Here are 7 crystals of space group P-31m that contain nitrogen. For each I give the density, mean nearest-neighbour distance and lattice parameter c as I calculated them at the PBE level with the unnamed plane-wave code.

```
crystal  density (g/cm³)  mean nearest-neighbour distance (Å)   c (Å)
HfNb5N6              9.0                                 2.25  5.8533
ZrW5N6              14.4                                 2.20  5.8216
HfW5N6              15.6                                 2.20  5.8204
TiW5N6              14.4                                 2.18  5.7423
HfMo5N6              9.9                                 2.19  5.7238
HfTi5N6              6.7                                 2.17  5.2751
Ta2N                15.4                                 2.16  4.9568
```

- There is a loose tendency for crystals with a larger lattice parameter c to have a larger mean nearest-neighbour distance too.
- TiW5N6 and HfMo5N6 don't fit the trend. Although TiW5N6 has the larger lattice parameter c (5.7423 Å versus 5.7238 Å), its mean nearest-neighbour distance is smaller: 2.18 Å against 2.19 Å.
- I get the largest mean nearest-neighbour distance for HfNb5N6 (2.25 Å) and the smallest mean nearest-neighbour distance for Ta2N (2.16 Å).